Crystals of three elements: elastic constant C13, elastic constant C12 and density

For 14 crystals of three elements I have put together the elastic constant C13, elastic constant C12 and density below. None of these numbers are measured. They come from PBEsol calculations run in VASP.

```
crystal,C13 (GPa),C12 (GPa),density (g/cm³)
MgBeO2 (P3m1),102.5,116.3,2.9
RbNiCl3 (P6_3/mmc),8.5,11.9,3.5
TiAlN2 (I-42d),169.1,161.1,3.8
TiNiSi4 (P4/mmm),100.4,93.4,4.2
Al2TeC (I-42d),77.8,55.3,4.3
Si2SnC3 (P3m1),64.8,90.5,4.8
Ag2HgI4 (P-42m),14.4,12.2,6.1
LaAl3Ag2 (P6/mmm),58.4,55.1,6.2
Al2GaBi3 (P3m1),24.4,27.9,6.5
Y3InN4 (P4/mmm),96.5,79.8,6.5
BaCu2Se2 (I4/mmm),47.3,26.5,6.8
TlCu4S3 (P4/mmm),53.7,32.7,6.9
PdPtTe4 (P-3m1),44.0,52.4,9.3
TaNb2N3 (R32),152.5,220.6,10.6
```

TaNb2N3 has the highest elastic constant C12 in the table, at 220.6 GPa. The lowest elastic constant C12 belongs to RbNiCl3, at 11.9 GPa. The elastic constant C13 and the elastic constant C12 mostly move together in this table, with a higher elastic constant C13 usually meaning a higher elastic constant C12. An example that does not fit is TiAlN2, whose elastic constant C13 of 169.1 GPa is higher than the 152.5 GPa of TaNb2N3, while its elastic constant C12, at 161.1 GPa, is lower than the 220.6 GPa of TaNb2N3. Averaged over the 3 crystals that contain nitrogen, the elastic constant C12 is 153.8 GPa. For the remaining crystals the mean is 52.2 GPa.